For 9 point defects in crystals that contain iridium, the density of states near the Fermi level and maximum atomic spin moment were calculated with r2SCAN using the unnamed code. The results are collected in the following table. The geometries were taken from an earlier relaxation carried out with PBE.

| crystal | crystal structure | defect | DOS within 0.4 eV of the Fermi level (states/eV per atom) | max. spin moment of an atom (μB) |
|---|---|---|---|---|
| Al2CuIr | Cmme | Fe-doped, cell of 32 atoms | 0.124 | 3.1 |
| Al6CoIr5 | Cmmm | Al-on-Ir antisite (site 3 of 3), cell of 36 atoms | 0.230 | 1.2 |
| CoIrRu2 | P3m1 | 16.7% Au | 0.987 | 2.1 |
| Ti2CoIr | P4/mmm | Co vacancy, cell of 31 atoms | 0.578 | 1.7 |
| IrMo3O8 | R-3 | O interstitial, cell of 25 atoms | 0.291 | 1.0 |
| NiPd2IrGe2 | P2_1/m | Ni-on-Ge antisite (next to 3 Ir, 1 Ni and 5 Pd), cell of 24 atoms | 0.497 | 1.0 |
| VIr2RuO8 | Cmm2 | O vacancy (site 3 of 4), cell of 23 atoms | 0.443 | 0.9 |
| FeCuIr4Se8 | F-43m | Fe-on-Ir antisite, cell of 28 atoms | 0.419 | 3.4 |
| Pt3IrSi4 | Pm | Mn-doped, cell of 32 atoms | 0.225 | 1.7 |

The maximum atomic spin moment ranges from 0.9 μB for the O vacancy in VIr2RuO8 to 3.4 μB for the Fe-on-Ir antisite in FeCuIr4Se8. The density of states near the Fermi level and the maximum atomic spin moment do not appear to be related in any systematic way here.